# Minimum direct gap, effective hole mass and effective electron mass of crystals that contain zinc

We calculated the minimum direct gap, effective hole mass and effective electron mass of 16 crystals that contain zinc with GLLB-SC, using GPAW. The results are shown in the table below. The atomic positions and cell shapes come from an earlier relaxation with PBE.

| crystal | minimum direct gap (eV) | hole mass (mₑ) | electron mass (mₑ) |
|---|---|---|---|
| MgZn2CdS4 (P3m1) | 2.974 | 0.625 | 0.21 |
| MgZn2CdTe4 (Pm) | 1.699 | 0.298 | 0.12 |
| MgZnPbS3 (Imm2) | 2.529 | 0.367 | 0.39 |
| MgZnSe2 (P6_3mc) | 2.776 | 0.419 | 0.16 |
| Zn3Cd3TeSe3S2 (P31m) | 1.744 | 0.335 | 0.12 |
| ZnPbS2 (R3m) | 2.828 | 0.714 | 0.56 |
| ZnCdSeS (Pmm2) | 1.859 | 0.323 | 0.14 |
| MgZn3Se4 (P3m1) | 2.425 | 0.361 | 0.14 |
| MgZn5O6 (P3m1) | 2.625 | 0.912 | 0.28 |
| MgZnCd2Se4 (I-4) | 2.281 | 0.354 | 0.15 |
| ZnCO3 (R-3c) | 6.871 | 2.108 | 0.72 |
| MgZnSeS (Pmm2) | 3.590 | 0.509 | 0.22 |
| ZnO (wurtzite) | 2.242 | 0.725 | 0.23 |
| Zn3Be3Se2S4 (Cm) | 4.479 | 0.465 | 0.24 |
| MgZnO2 (R-3m) | 4.895 | 1.403 | 0.32 |
| ZnCdPb6Se8 (P2/m) | 1.106 | 0.256 | 0.17 |

If we pick out the 8 crystals that contain selenium, their mean effective electron mass comes to 0.17 mₑ. The others have a mean effective electron mass of 0.35 mₑ. As a rule, crystals with a larger effective electron mass also have a larger effective hole mass, though the rule does not hold in every case. MgZnPbS3 does not follow this pattern. Its effective electron mass of 0.39 mₑ is larger than the 0.21 mₑ of MgZn2CdS4, yet its effective hole mass, 0.367 mₑ, is smaller than that of MgZn2CdS4 (0.625 mₑ). Calculations like these cannot show whether all of the crystals can be made, and some of them have so far existed only on paper.